Below you find the formation energy, elastic constant C44 and mean nearest-neighbour distance for 17 crystals with the Heusler structure. The numbers are calculated values. We used PET-OMat-S in UPET.

\begin{tabular}{lrrr}
\hline
crystal & formation energy (eV/atom) & C44 (GPa) & mean nearest-neighbour distance (Å) \\
\hline
Al2RhOs & -0.7604 & 124 & 2.606 \\
LiMgPd2 & -0.6165 & 49 & 2.682 \\
MnRh2Si & -0.5774 & 76 & 2.588 \\
MnCo2Si & -0.4495 & 143 & 2.438 \\
LiIn2Rh & -0.4180 & 58 & 2.826 \\
MnFe2Si & -0.3566 & 167 & 2.416 \\
Ac2ZnHg & -0.3540 & 22 & 3.454 \\
MgZn2Ag & -0.0708 & 51 & 2.787 \\
InAg2Au & -0.0647 & 45 & 2.905 \\
NbCo2Ir & -0.0229 & 96 & 2.598 \\
GaCu2Ir & 0.0218 & 76 & 2.584 \\
MgZn2Hg & 0.0593 & 3 & 2.884 \\
CuAgPt2 & 0.0905 & 66 & 2.707 \\
MnTlNi2 & 0.1451 & 61 & 2.650 \\
Ni2CuAg & 0.2442 & 84 & 2.549 \\
GaCoW2 & 0.3829 & 82 & 2.649 \\
Li2BSb & 0.3954 & 9 & 2.692 \\
\hline
\end{tabular}

In most cases a higher elastic constant C44 goes with a smaller mean nearest-neighbour distance. The tendency does not always hold. For Al2RhOs the elastic constant C44 is 124 GPa, for GaCu2Ir it is 76 GPa. The mean nearest-neighbour distance of Al2RhOs is 2.606 Å, which is larger than the 2.584 Å of GaCu2Ir. Among the crystals that contain silicon, 3 in all, the mean elastic constant C44 is 129 GPa. Among the others it is 59 GPa. Of all crystals here, MnFe2Si has the highest elastic constant C44: 167 GPa. MgZn2Hg has the lowest elastic constant C44: 3 GPa.